## Table of maximum gap near the Fermi level and distance to the site's neighbours for chlorine-doped crystals

Each row is one of 7 chlorine-doped crystals. The columns hold maximum gap near the Fermi level and distance to the site's neighbours. The values come from HSE06 calculations run in VASP 6.6.1.

| crystal | crystal structure | defect | max. gap near the Fermi level (eV) | mean distance to neighbours (Å) |
|---|---|---|---|---|
| AlF3 | R-3c | Cl-doped, cell of 32 atoms | 8.0 | 2.182 |
| AlAs | zinc blende | Cl-doped, cell of 54 atoms | 1.9 | 2.647 |
| MgTe | R3m | Cl-doped, cell of 24 atoms | 2.4 | 2.695 |
| MgSe | zinc blende | Cl-doped, cell of 54 atoms | 3.4 | 2.697 |
| Sn4Se7S | – | Cl-doped, sheet, cell of 36 atoms | 1.5 | 2.816 |
| Cd4Te3S | Pmm2 | Cl-doped, cell of 32 atoms | 1.2 | 2.887 |
| MgHgTe2 | I-42d | Cl-doped, cell of 40 atoms | 1.5 | 3.117 |

Where the maximum gap near the Fermi level is larger, the distance to the site's neighbours is usually smaller. Cl-doped MgSe and Cl-doped AlAs are one exception to this. The maximum gap near the Fermi level of Cl-doped MgSe is larger (3.4 eV against 1.9 eV). Its distance to the site's neighbours is larger (2.697 Å against 2.647 Å). The maximum gap near the Fermi level ranges from 1.2 eV for Cl-doped Cd4Te3S to 8.0 eV for Cl-doped AlF3.